Below are the minimum direct gap and effective hole mass of 8 crystals that contain aluminium, obtained from PBEsol+SOC calculations in GPAW. Before these calculations, the geometries were relaxed with PBEsol. The mean atomic mass is not a calculated result but follows directly from the chemical formula.

```
crystal            mean atomic mass (u)  minimum direct gap (eV)  hole mass (mₑ)
AlGa5As2P4 (Cm)                   54.11                      1.3             0.2
Al3GaAs2P2 (Pm)                   45.31                      1.1             0.3
GaAlP2 (R3m)                      39.66                      1.8             0.3
GaAlN2 (R3m)                      31.18                      2.7             0.5
Al2InSb3 (P3m1)                   89.01                      0.4             0.1
Al3As2P (Imm2)                    43.63                      1.5             0.3
AlBAs2 (P-4m2)                    46.91                      0.5             0.2
Sc2AlInN4 (I-4m2)                 35.97                      1.5             0.7
```

The smallest minimum direct gap, 0.4 eV, belongs to Al2InSb3, and the largest, 2.7 eV, to GaAlN2. Crystals with a higher mean atomic mass tend to have a smaller minimum direct gap. AlGa5As2P4 is an exception: its mean atomic mass is higher than that of Al3GaAs2P2 (54.11 u against 45.31 u), yet its minimum direct gap is larger (1.3 eV against 1.1 eV). Of the crystals listed, 4 contain gallium. Their minimum direct gap averages 1.7 eV, that of the others 1.0 eV.